### Minimum optical phonon frequency and maximum zone-centre phonon frequency without LO shift of crystals that contain oxygen

For 12 crystals that contain oxygen, the minimum optical phonon frequency and maximum zone-centre phonon frequency without LO shift given below were obtained from MACE-MPA-0+D3(BJ) calculations performed with MACE. Only the mean atomic mass is taken directly from the formula rather than from the calculations.

| crystal | structure | min. optical phonon at Γ (cm⁻¹) | mean atomic mass (u) | max. phonon at Γ, no LO shift (cm⁻¹) |
|---|---|---|---|---|
| Si2SnCO8 | P3m1 | −229.3 | 26 | 1206 |
| MgSiO3 | Ibam | −26.5 | 20 | 1093 |
| NbCuO3 | Cc | 58.8 | 41 | 764 |
| TiZnO3 | C2/m | 41.1 | 32 | 720 |
| Mg4TiSnO8 | P2/m | −88.8 | 28 | 701 |
| AlAgPt3O8 | R3m | 94.8 | 65 | 629 |
| TaPO4 | Cmmm | −177.6 | 46 | 622 |
| LiCuO | I4/mmm | 91.6 | 29 | 619 |
| LuGaIn2O6 | R3 | 124.2 | 57 | 605 |
| Zn3Pb5O8 | P4mm | −134.9 | 85 | 542 |
| Na2BiSbO4 | C2 | 90.0 | 55 | 541 |
| MgSn3O4 | Amm2 | 54.6 | 56 | 538 |

The data indicate an inverse tendency: where the maximum zone-centre phonon frequency without LO shift is higher, the mean atomic mass is mostly lower. One departure from the trend involves AlAgPt3O8 and Na2BiSbO4: AlAgPt3O8 has the higher maximum zone-centre phonon frequency without LO shift of the two (629 cm⁻¹ versus 541 cm⁻¹) but the higher mean atomic mass (65 u versus 55 u). NbCuO3 and Mg4TiSnO8 likewise do not follow the tendency. With 764 cm⁻¹, the maximum zone-centre phonon frequency without LO shift of NbCuO3 is higher than the 701 cm⁻¹ of Mg4TiSnO8, but its mean atomic mass (41 u) is higher than that of Mg4TiSnO8 (28 u). The maximum zone-centre phonon frequency without LO shift ranges from 538 cm⁻¹ for MgSn3O4 to 1206 cm⁻¹ for Si2SnCO8. In the phonon frequencies listed in the table, negative values denote imaginary frequencies. An imaginary frequency indicates that the structure is not stable in this form.